Listed here are 6 crystals of space group I4mm that contain palladium together with their elastic constant C11, elastic constant C44 and Debye temperature, each obtained from a MACE-MPA-0 calculation in MACE.

```
crystal    C11 (GPa)  C44 (GPa)  elastic Debye temperature (K)
BaPdSiGe2        107       36.9                            263
CoNiPd           314      119.1                            426
Pd4SiGe3         173       44.2                            259
CoPdPt           354      112.4                            344
PdPt3Si4         265       71.5                            334
SrPd2AsP         133       36.4                            255
```

There is a broad tendency for the Debye temperature to follow the elastic constant C44, so that a higher elastic constant C44 mostly comes with a higher Debye temperature. Not every pair follows it, however. For Pd4SiGe3 the elastic constant C44 is 44.2 GPa and for BaPdSiGe2 it is 36.9 GPa, so Pd4SiGe3 has the higher elastic constant C44, but its Debye temperature of 259 K is lower than the 263 K found for BaPdSiGe2. The Debye temperature ranges from 255 K for SrPd2AsP to 426 K for CoNiPd. The 3 crystals that contain silicon have a mean Debye temperature of 285 K, while the remaining ones average 342 K.